Density, lattice thermal conductivity at 300 K and volume per atom of crystals of three elements

Calculations with PET-OMAD-S+D3(BJ), run in UPET, provide the density, lattice thermal conductivity at 300 K and volume per atom of the 16 crystals of three elements in the table below. We take the mean atomic mass from the chemical formula. No calculation is needed for it.

```
crystal   structure  density (g/cm³)  mean atomic mass (u)  lattice thermal conductivity at 300 K (W/(m K))  volume per atom (Å³)
MgZrN2         R-3m            5.413                 35.89                                               19                11.008
MgHfN2         R-3m            8.869                 57.70                                               21                10.804
LiCoO2         R-3m            5.284                 24.47                                               34                 7.690
Ga8SbP7       F-43m            4.550                 56.02                                               29                20.447
Mg2SiS4      spinel            2.699                 29.28                                               10                18.012
Al3InN4        Pmm2            4.595                 31.47                                               79                11.374
MgZnTe2      P6_3mc            4.866                 86.22                                                6                29.422
GaAlP2         P3m1            3.333                 39.66                                               46                19.763
Na2BrCl      P4/mmm            2.938                 40.33                                                4                22.799
BaMg2Sb2      P-3m1            4.735                 85.89                                                7                30.123
InAlSb2       P-4m2            5.229                 96.33                                               11                30.594
CaMg2Sb2      P-3m1            4.191                 66.44                                                6                26.325
Mg4Se3S       Pm-3m            4.056                 45.77                                               12                18.741
Al3InP4        Pmm2            3.158                 39.96                                               23                21.012
MgGeP2        I-42d            3.094                 39.72                                               12                21.320
Al3InAs4       Pmm2            4.398                 61.93                                               16                23.383
```

In most cases, a crystal with a larger volume per atom shows a lower lattice thermal conductivity at 300 K. InAlSb2 runs against this tendency: its volume per atom is larger than that of Na2BrCl (30.594 Å³ against 22.799 Å³), yet its lattice thermal conductivity at 300 K is higher (11 W/(m K) against 4 W/(m K)). Compare GaAlP2 with MgZrN2 as well. Here the larger volume per atom belongs to GaAlP2 (19.763 Å³, while MgZrN2 has 11.008 Å³), and still GaAlP2 shows a higher lattice thermal conductivity at 300 K, namely 46 W/(m K) against 19 W/(m K). The lattice thermal conductivity at 300 K ranges from 4 W/(m K) for Na2BrCl to 79 W/(m K) for Al3InN4.